We report the elastic constant C11, shear modulus and maximum atomic spin moment of 10 crystals that contain vanadium. The values were obtained from PBEsol calculations in the unnamed code.

```
crystal	structure	C11 (GPa)	shear modulus (GPa)	max. spin moment of an atom (μB)
ZrHfV2N4	P4/mmm	473	160.13	0.7
VCrCN	P4/mmm	472	167.17	1.0
Zr2VN3	I4/mmm	449	142.22	0.9
HfVMn2	Heusler	381	75.62	0.5
V2AlFe3	P4/mmm	375	113.21	0.8
TiVO4	P-42_1m	297	103.91	0.7
Ba2VMnO6	P4/mmm	290	111.78	2.6
V2CoNi2Si4	P3m1	258	67.19	0.5
V6AlSn	Pm-3	233	23.60	0.2
V2AgSb3	P-4m2	171	59.20	1.0
```

ZrHfV2N4 shows the highest elastic constant C11, 473 GPa. At the other end, V2AgSb3 has the lowest elastic constant C11, 171 GPa. There is a tendency for the elastic constant C11 to be higher where the shear modulus is higher.

Ba2VMnO6 and HfVMn2 run against this tendency. Ba2VMnO6 has the higher shear modulus of the two (111.78 GPa against 75.62 GPa), yet its elastic constant C11 is lower (290 GPa against 381 GPa). A mean elastic constant C11 of 465 GPa is found for the 3 crystals that contain nitrogen, while the other crystals average 286 GPa.